Grüneisen parameter, heat capacity at 300 K, elastic constant C11 and linear thermal expansion coefficient at 300 K for crystals of two elements

Below are 8 crystals of two elements with their Grüneisen parameter, heat capacity at 300 K, elastic constant C11 and linear thermal expansion coefficient at 300 K. All values are calculated: PBE, run in VASP.

| crystal | structure | Grüneisen parameter at 300 K | isobaric heat capacity at 300 K (J/(K·mol of atoms)) | C11 (GPa) | linear thermal expansion at 300 K (×10⁻⁶/K) |
|---|---|---|---|---|---|
| BaSe | rock salt | 1.5 | 25.03 | 80.49 | 15.5 |
| ScSe | rock salt | 2.1 | 24.96 | 196.05 | 16.6 |
| Mg2Ge | antifluorite | 1.4 | 23.68 | 108.57 | 16.2 |
| SrO | rock salt | 1.7 | 23.11 | 162.68 | 14.3 |
| NbC | rock salt | 2.1 | 19.14 | 662.25 | 6.3 |
| TiC | rock salt | 1.6 | 17.51 | 512.62 | 6.0 |
| Be2C | antifluorite | 1.3 | 13.01 | 569.03 | 6.8 |
| BN | wurtzite | 0.9 | 8.33 | 926.64 | 1.8 |

The elastic constant C11 ranges from 80.49 GPa for BaSe to 926.64 GPa for BN. Where the elastic constant C11 is higher, the heat capacity at 300 K is mostly lower. ScSe and Mg2Ge go against this. ScSe has the higher elastic constant C11 (196.05 GPa against 108.57 GPa), yet its heat capacity at 300 K is higher: 24.96 J/(K·mol of atoms) against 23.68 J/(K·mol of atoms). I split the table: 3 crystals contain carbon, with a mean elastic constant C11 of 581.30 GPa. The rest have a mean of 294.89 GPa.